Below are 8 crystals that contain fluorine. Their minimum direct gaps come from calculations with PBE, run in Elk 10.4.9. Before these calculations, each structure had been relaxed with r2SCAN. Keep in mind that the mean atomic mass is fixed by the formula. It is not an outcome of the calculations.

| crystal | minimum direct gap (eV) | mean atomic mass (u) |
|---|---|---|
| LiF (rock salt) | 9.398 | 13.0 |
| Na3InF6 (Fm-3m) | 4.941 | 29.8 |
| KZnF3 (cubic perovskite) | 5.671 | 32.3 |
| Na3TlF6 (Fm-3m) | 3.572 | 38.7 |
| CsCaF3 (cubic perovskite) | 7.188 | 46.0 |
| CaCdPF (P4/nmm) | 1.185 | 50.6 |
| SrCdPF (P4/nmm) | 1.254 | 62.5 |
| BaCdPF (P4/nmm) | 1.145 | 74.9 |

Compare the columns for mean atomic mass and minimum direct gap. Where the mean atomic mass is higher, the minimum direct gap is mostly smaller. CsCaF3 and Na3InF6 go against this tendency. CsCaF3 has the higher mean atomic mass of the two (46.0 u and 29.8 u), but its minimum direct gap of 7.188 eV is larger than that of Na3InF6, which is 4.941 eV. Averaged over the 3 crystals that contain cadmium, the minimum direct gap is 1.195 eV. Averaged over all other crystals, it is 6.154 eV.